Table of change in volume per atom and distance to the site's neighbours for point defects in crystals that contain silicon

The table below lists change in volume per atom and distance to the site's neighbours for 11 point defects in crystals that contain silicon, calculated with PBEsol in GPAW 26.7.0.

```
crystal    crystal structure                                                             defect  change in volume (%)  mean distance to neighbours (Å)
Si4Ge7Sn                P3m1                                         Sb-doped, cell of 36 atoms                 2.190                            2.653
Si3Ge5                  P3m1                                                           16.7% Sb                 4.933                            2.666
Si3PbC4                 P3m1                                         Fe-doped, cell of 32 atoms                 0.184                            1.905
WSiC2                   P3m1                                                            11.1% B                -1.956                            1.726
Ti2SiGe                 C2/m                                                             25% As                 2.096                            2.847
CoSi2                   R-3m  Au-doped, −1% biaxial strain in the (111) plane, cell of 24 atoms                 2.451                            2.485
Si2GeSnC2               P3m1                                                           12.5% As                -0.880                            2.012
SiGe2Pb                  R3m                                         Al-doped, cell of 28 atoms                 0.184                            2.524
SiGe                     R3m                    25% P, +0.5% biaxial strain in the (0001) plane                -1.276                            2.369
Si2Ge                  P-3m1                                         As-doped, cell of 24 atoms                -0.331                            2.459
Si3Ge                     Cm                                                            5.56% B                -3.765                            2.092
```

Ti2SiGe with 25% As has the largest distance to the site's neighbours, 2.847 Å, and WSiC2 with 11.1% B the smallest, 1.726 Å. Distance to the site's neighbours and change in volume per atom tend to rise together: where distance to the site's neighbours is larger, change in volume per atom is usually larger. SiGe with 25% P and Fe-doped Si3PbC4 do not fit this pattern. Distance to the site's neighbours is larger for SiGe with 25% P (2.369 Å against 1.905 Å), while its change in volume per atom is smaller (-1.276 % against 0.184 %). Of the crystals, 3 contain carbon. Their distance to the site's neighbours averages 1.881 Å, against 2.512 Å for the remainder.